### Calculated work function, density of states near the Fermi level and energy above the bulk for single layers

The following table covers 9 single layers. It shows their calculated work function, density of states near the Fermi level and energy above the bulk, obtained with rVV10 in the unnamed plane-wave code.

| crystal | work function (eV) | DOS within 0.2 eV of the Fermi level (states/eV per atom) | energy above the bulk (J/m²) |
|---|---|---|---|
| NbMoS4 | 6.2 | 0.55 | 0.50 |
| HfTaNb2S8 | 5.6 | 0.39 | 0.46 |
| CdFeBr4 | 5.6 | 0.58 | 0.27 |
| NiPS4 | 5.5 | 0.36 | 0.38 |
| TiClO | 5.3 | 0.56 | 0.29 |
| CrCuBr4 | 5.2 | 0.58 | 0.30 |
| CoPd5I2 | 4.7 | 1.18 | 0.53 |
| Ti2Te2C | 4.7 | 1.04 | 0.46 |
| Ti2PbBiO6 | 2.4 | 0.69 | 0.64 |

Compare the columns for density of states near the Fermi level and work function. Where the density of states near the Fermi level is higher, the work function is mostly smaller. Not every pair fits. Compare NbMoS4 (density of states near the Fermi level 0.55 states/eV per atom, work function 6.2 eV) with NiPS4 (density of states near the Fermi level 0.36 states/eV per atom, work function 5.5 eV). The density of states near the Fermi level is higher for NbMoS4, and yet the work function is larger. It helps to look at a subset. Among the crystals, 3 contain sulfur. Their mean density of states near the Fermi level is 0.43 states/eV per atom, against 0.77 states/eV per atom for the remaining ones. The density of states near the Fermi level is highest for CoPd5I2 (1.18 states/eV per atom) and lowest for NiPS4 (0.36 states/eV per atom).